**Comparing mean nearest-neighbour distance and band gap across sheets that contain antimony**

Here we have calculated the mean nearest-neighbour distance and band gap for 9 sheets that contain antimony, using LDA as the method and VASP 6.6.1 as the program, and collected the results in a table.

\begin{tabular}{lrrr}
\hline
crystal & form & mean nearest-neighbour distance (Å) & band gap (eV) \\
\hline
Sb2S3 & 2 layers & 2.50 & 0.88 \\
GaSb & single layer & 2.51 & 0.00 \\
Sb2TeS2 & single layer & 2.66 & 0.62 \\
GeBiSbSe4 & single layer & 2.76 & 0.00 \\
InSbTeSe2 & single layer & 2.77 & 0.00 \\
Sb2TeSeS & 3 layers & 2.81 & 0.19 \\
Sb2TeSe2 & parallel, Se over Se & 2.85 & 0.55 \\
GaSnSbTe4 & single layer & 2.93 & 0.00 \\
GeBiSbTe4 & single layer & 2.96 & 0.35 \\
\hline
\end{tabular}

Of all the crystals listed, GeBiSbTe4 has the largest mean nearest-neighbour distance (2.96 Å) and Sb2S3 the smallest (2.50 Å). For these crystals, the band gap varies without any clear link to the mean nearest-neighbour distance. Two crystals can be alike in one property and quite different in another. Sb2S3 and GaSb have nearly the same mean nearest-neighbour distance, 2.50 Å and 2.51 Å, but their band gap differs clearly, at 0.88 eV and 0.00 eV.